The table lists Young's modulus, longitudinal speed of sound and elastic constant C12 for 12 crystals that contain iron. All values were calculated with MACE-MPA-0 in MACE.

| crystal | Young's modulus (GPa) | longitudinal speed of sound (km/s) | C12 (GPa) |
|---|---|---|---|
| KFeNiAs2 (I-4m2) | 51.9 | 3.7 | 32.37 |
| FeN (rock salt) | 131.6 | 4.8 | 54.36 |
| MnFePdSi (F-43m) | 132.7 | 5.2 | 138.67 |
| Sr2HfFeO6 (Fm-3m) | 152.2 | 5.4 | 77.51 |
| GaFe3O6 (R3) | 164.2 | 6.7 | 123.26 |
| YFeNi3Cu (P-6m2) | 169.0 | 5.6 | 100.23 |
| TaFeSb (half-Heusler) | 185.5 | 5.2 | 163.33 |
| MnFe2 (CdI2 type) | 191.3 | 5.1 | 50.95 |
| Fe2PdIr (P4/mmm) | 212.8 | 4.7 | 51.10 |
| FeCo2Ni3 (P4mm) | 238.0 | 6.0 | 83.22 |
| FeCoNi2 (P4/mmm) | 252.5 | 6.2 | 173.04 |
| TaNbAl2Fe4 (R-3m) | 321.0 | 6.8 | 160.42 |

TaNbAl2Fe4 has the highest longitudinal speed of sound in the table, 6.8 km/s. KFeNiAs2 has the lowest longitudinal speed of sound, 3.7 km/s. The longitudinal speed of sound and the elastic constant C12 tend to go together. A higher longitudinal speed of sound usually comes with a higher elastic constant C12.

Compare FeCo2Ni3 and TaFeSb. The longitudinal speed of sound is higher for FeCo2Ni3 (6.0 km/s) than for TaFeSb (5.2 km/s). The elastic constant C12 is lower for FeCo2Ni3 (83.22 GPa) than for TaFeSb (163.33 GPa). For longitudinal speed of sound, MnFePdSi and MnFe2 are close, at 5.2 km/s and 5.1 km/s. For elastic constant C12 they are far apart, at 138.67 GPa and 50.95 GPa.

Such calculations leave open whether the crystals can be made. Some of them have not gone beyond paper.